The table below has 10 crystals of four elements in it. The columns are transverse speed of sound, elastic constant C12 and longitudinal speed of sound. None of it is measured. It all comes from PET-OMat-S runs in UPET.

| crystal | structure | transverse speed of sound (km/s) | C12 (GPa) | longitudinal speed of sound (km/s) |
|---|---|---|---|---|
| WMoSi2Ge2 | P4mm | 3.90 | 124.8 | 6.326 |
| Al2FeRuO6 | R3 | 4.16 | 143.6 | 7.608 |
| ZrHfNbN3 | P3m1 | 3.54 | 157.4 | 6.569 |
| Sr2TaFeO6 | P4/mmm | 3.76 | 80.8 | 6.509 |
| Ga3InBBi5 | R3m | 1.52 | 25.1 | 2.878 |
| Be5Hg2TeS6 | R3m | 2.60 | 38.2 | 4.764 |
| Al6Co3PtRu2 | P4/mmm | 3.33 | 145.5 | 6.102 |
| MgAg2SiTe4 | I-4 | 1.69 | 32.0 | 3.386 |
| BaSrZr2O6 | P4/mmm | 3.98 | 77.9 | 6.904 |
| CeAl3NiPd | P6_3/mmc | 3.22 | 55.4 | 5.575 |

Now compare the longitudinal speed of sound with the elastic constant C12. A higher longitudinal speed of sound mostly comes with a higher elastic constant C12. But look at BaSrZr2O6 and Al6Co3PtRu2. BaSrZr2O6 has the higher longitudinal speed of sound, 6.904 km/s against 6.102 km/s. Yet its elastic constant C12 is lower: 77.9 GPa against 145.5 GPa.